## Elemental crystals: density and volume per atom

The following table collects calculated values of the density and volume per atom for 13 elemental crystals. Each value was obtained with BLYP+D3(BJ), as implemented in VASP 6.6.1.

```
crystal  structure  density (g/cm³)  volume per atom (Å³)
C             Cmme             2.31                  8.62
Al             fcc             2.88                 15.54
Si        I4_1/amd             3.11                 15.01
Ti             fcc             5.12                 15.51
Ge          I4/mmm             5.13                 23.50
Ga          I4/mmm             6.24                 18.55
La             bcc             6.81                 33.85
Sb           Pm-3m             6.93                 29.18
In             hcp             7.03                 27.14
Fe            Fmmm             8.33                 11.13
Ta             hcp            16.68                 18.01
Pt             hcp            20.78                 15.59
Pt             fcc            20.95                 15.46
```

The volume per atom ranges from 8.62 Å³ for C to 33.85 Å³ for La. The density does not follow the volume per atom in any evident way. Density follows from two quantities: the mean atomic mass and the volume per atom. It equals the first divided by the second. For a mass in u and a volume in Å³, a factor of 1.6605 converts the result to g/cm³.